# Table of maximum atomic spin moment and maximum gap near the Fermi level for point defects in crystals that contain aluminium

The maximum atomic spin moment and maximum gap near the Fermi level shown for these 18 point defects in crystals that contain aluminium come from r2SCAN+rVV10 calculations run in the unnamed code. Relaxation of the crystal structures was done first, with r2SCAN.

```
crystal,crystal structure,defect,max. spin moment of an atom (μB),max. gap near the Fermi level (eV)
Al5HO8,P6_3mc,"Zn-doped, cell of 28 atoms",0.227,5.103
AlHO2,Pa-3,"F-doped, cell of 32 atoms",0.118,4.100
AlGaB4N6,Cm,"Sn-doped, cell of 72 atoms",0.194,2.865
AlN,wurtzite,"far pair of Na dopants, cell of 48 atoms",0.582,2.859
Al2GaN3,P3m1,"Cd-doped, cell of 48 atoms",0.225,2.668
ZnAlInO4,Imma,"Cd-doped, cell of 28 atoms",0.162,2.185
Al2Ga2GeO8,C2/m,"N-doped, cell of 26 atoms",0.641,2.056
Na7Al3O8,P-1,"Al vacancy (site 1 of 3), cell of 35 atoms",0.846,1.866
Sc2AlInO6,R3,"Pb-doped, cell of 40 atoms",0.144,1.842
Al2SiGeO7,Cm,"Sb-doped, cell of 44 atoms",0.165,1.801
ZnAl3GaCdO8,R3m,"F interstitial, cell of 29 atoms",0.595,1.801
ScAlN2,Pna2_1,"N vacancy (site 1 of 2), cell of 31 atoms",0.120,1.605
Mg2AlAgTe4,I-42m,"Sb-doped, cell of 40 atoms",0.260,1.566
Al2GaInN4,P-42m,"N interstitial, cell of 65 atoms",0.240,1.412
AlCuO2,P6_3/mmc,"Br-doped, cell of 32 atoms",0.179,0.966
AlGa3As2P2,Cm,"Pb-doped, cell of 32 atoms",0.113,0.893
MnAlO3,P-1,"F-doped, cell of 30 atoms",3.947,0.764
AlCd2AgTe4,Amm2,25% Fe,3.390,0.349
```

In this table, the maximum gap near the Fermi level and the maximum atomic spin moment show no clear relation.